This entry collects the density of states near the Fermi level and defect formation energy of 7 point defects in crystals that contain zirconium. All values come from PBE calculations run in Quantum ESPRESSO 7.5.

| crystal | crystal structure | defect | DOS within 0.4 eV of the Fermi level (states/eV per atom) | defect formation energy (eV) |
|---|---|---|---|---|
| ZrHf2CN2 | Imm2 | N-on-C antisite, cell of 30 atoms | 0.264 | -1.3 |
| ZrHf3N4 | Pm-3m | Zr-on-Hf antisite, cell of 32 atoms | 0.306 | -0.2 |
| Zr2Al3In3 | P-4m2 | In-on-Al antisite (next to 4 Al, 4 In and 4 Zr), cell of 32 atoms | 0.485 | 0.4 |
| Zr2HfTiSi8 | Cm | Ti-on-Zr antisite, cell of 24 atoms | 0.282 | 0.5 |
| ZrN | I4/mmm | H interstitial, −3% biaxial strain in the (001) plane, cell of 33 atoms | 0.297 | 1.7 |
| ZrOs2 | P6_3/mmc | Zr vacancy, cell of 35 atoms | 0.943 | 2.8 |
| Zr3TiN2 | Amm2 | N vacancy (next to 2 Ti and 4 Zr), cell of 23 atoms | 0.662 | 4.0 |

Crystals with a higher density of states near the Fermi level tend to have a higher defect formation energy as well, though the trend is not strict. Among the crystals that break the pattern are the Zr-on-Hf antisite in ZrHf3N4 and the Ti-on-Zr antisite in Zr2HfTiSi8, where a higher density of states near the Fermi level for the Zr-on-Hf antisite in ZrHf3N4 (0.306 states/eV per atom against 0.282 states/eV per atom) goes with a lower defect formation energy (-0.2 eV against 0.5 eV). No crystal here exceeds the Zr vacancy in ZrOs2 in density of states near the Fermi level, and none falls below the N-on-C antisite in ZrHf2CN2, whose value of 0.264 states/eV per atom compares with 0.943 states/eV per atom for the Zr vacancy in ZrOs2. These are neutral defects, and each energy refers to exchanging atoms with the pure elements.